# Data for crystals of three elements: calculated minimum direct gaps

This table collects calculated minimum direct gaps for 9 crystals of three elements. The method throughout is HSE06, and the program is the unnamed code. All structures were first relaxed with rVV10. Only then were the listed properties calculated, with a different method. The mean atomic mass is given from the formula of each crystal. No calculation of the structure enters it.

| crystal | structure | minimum direct gap (eV) | mean atomic mass (u) |
|---|---|---|---|
| W4Te7Se | P3m1 | 0.831 | 142.3 |
| WTeSe | P6_3mc | 1.641 | 130.1 |
| Y2Ge2Te5 | P-3m1 | 1.324 | 106.8 |
| CdGe2Br6 | P-3m1 | 3.040 | 81.9 |
| GeSnS2 | Pmn2_1 | 1.804 | 63.9 |
| MgSn3O4 | P4mm | 2.522 | 55.6 |
| MgCdS2 | P-6m2 | 2.065 | 50.2 |
| Cr3WO12 | Pm | 2.540 | 33.2 |
| MgGeO2 | P4/nmm | 2.244 | 32.2 |

Among these crystals the minimum direct gap is largest for CdGe2Br6 and smallest for W4Te7Se, with values of 3.040 eV and 0.831 eV. The minimum direct gap and the mean atomic mass tend to run in opposite directions here. Where the minimum direct gap is larger, the mean atomic mass is mostly lower. CdGe2Br6 and MgCdS2 show an exception. The minimum direct gap is larger for CdGe2Br6 (3.040 eV, against 2.065 eV for MgCdS2), yet the mean atomic mass of CdGe2Br6 is higher: 81.9 u against 50.2 u. For the 3 crystals that contain tellurium, the mean minimum direct gap comes to 1.265 eV. The remaining crystals give a mean of 2.369 eV.